### Values of formation energy and volume per atom in crystals of three elements

For 8 crystals of three elements I have put together the formation energy and volume per atom below. None of these numbers are measured. They come from LDA calculations run in GPAW 26.7.0. Unlike the other columns, the mean atomic mass is simply worked out from the formula and is not a computed result.

| crystal | structure | formation energy (eV/atom) | mean atomic mass (u) | volume per atom (Å³) |
|---|---|---|---|---|
| ScIn3Te4 | I-42m | -0.451 | 112 | 29.100 |
| ZrInIr4 | F-43m | -0.318 | 162 | 16.164 |
| TiWO4 | I-4m2 | -2.782 | 49 | 10.479 |
| NbCu3Se4 | P-43m | -0.485 | 75 | 20.945 |
| Ga3Sb2As | I-4m2 | -0.173 | 88 | 25.806 |
| Ti2Si3Ge | Aem2 | -0.412 | 42 | 14.114 |
| TiGe3O8 | Imm2 | -2.152 | 33 | 10.831 |
| Al4NiPt3 | Im-3m | -0.860 | 94 | 13.492 |

Of the crystals in the table, ScIn3Te4 has the largest volume per atom (29.100 Å³) and TiWO4 the smallest volume per atom (10.479 Å³). The volume per atom and the formation energy mostly move together in this table, with a larger volume per atom usually meaning a higher formation energy. Compare ScIn3Te4 with ZrInIr4: the volume per atom is 29.100 Å³ for ScIn3Te4 and 16.164 Å³ for ZrInIr4, so ScIn3Te4 has the larger volume per atom. Even so, its formation energy of -0.451 eV/atom is lower than the -0.318 eV/atom of ZrInIr4. Averaged over the 3 crystals that contain titanium, the volume per atom is 11.808 Å³. For the remaining crystals the mean is 21.101 Å³.